Point defects in crystals that contain chlorine and their change in volume per atom and distance to the site's neighbours

The change in volume per atom and distance to the site's neighbours of 9 point defects in crystals that contain chlorine were calculated with PBE in VASP 6.6.1, and the results are collected in the following table.

```
crystal   crystal structure                      defect  change in volume (%)  mean distance to neighbours (Å)
K4NaCl5                R-3m  Te-doped, cell of 30 atoms                  3.16                             3.42
SrCl2              fluorite                    12.5% Se                  2.25                             3.13
GdCl3                P6_3/m                    16.7% Sr                  4.23                             3.03
Ag4Br3Cl              Pm-3m  Pb-doped, cell of 32 atoms                  3.38                             3.00
AgCl              rock salt                    12.5% Hg                  3.10                             2.96
NaAgCl2                P2/m  Se-doped, cell of 24 atoms                  1.20                             2.77
MnNiCl4                Cmmm  Li-doped, cell of 24 atoms                  0.82                             2.54
Sr2NCl                 R-3m  In-doped, cell of 28 atoms                 −0.62                             2.37
RbVCl3             P6_3/mmc                     16.7% S                 −2.60                             2.34
```

Change in volume per atom and distance to the site's neighbours are positively correlated in this set: crystals whose change in volume per atom is larger mostly have a larger distance to the site's neighbours. GdCl3 with 16.7% Sr and Te-doped K4NaCl5 run counter to this tendency. With 4.23 %, GdCl3 with 16.7% Sr has a larger change in volume per atom than Te-doped K4NaCl5 with 3.16 %, but a smaller distance to the site's neighbours: 3.03 Å compared with 3.42 Å. No crystal in the table exceeds the change in volume per atom of GdCl3 with 16.7% Sr (4.23 %), and none falls below that of RbVCl3 with 16.7% S (−2.60 %).